The table contains 9 films that contain scandium. For each crystal it shows the ionisation energy and electron affinity, calculated with PBE in SIESTA.

| crystal | crystal structure | film | ionisation energy (eV) | electron affinity (eV) |
|---|---|---|---|---|
| YScO3(11-20) | P3m1 | 7.1 Å | 4.35 | 1.12 |
| ScAlN2(11-20) | P3m1 | 10.0 Å | 4.02 | 1.68 |
| Cs2ScInF6(110) | Fm-3m | 10.0 Å | 5.07 | 1.87 |
| Sc2BiBrO4(101) | P4/mmm | 7.2 Å | 5.39 | 2.56 |
| KScTeS(11-20) | R3m | 4.1 Å | 4.87 | 2.75 |
| LuSc2N3(010) | Immm | 6.9 Å | 3.12 | 3.04 |
| Sc2O3(0001) | – | 7 Å, O at the surface | 8.33 | 3.57 |
| Lu2Sc2BiSb2As(11-20) | – | 9 Å, As at the surface | 3.86 | 3.81 |
| Sc2Te2Se(11-20) | P-6m2 | 4.4 Å | 4.90 | 4.54 |

In this table, the electron affinity and the ionisation energy show no clear relation.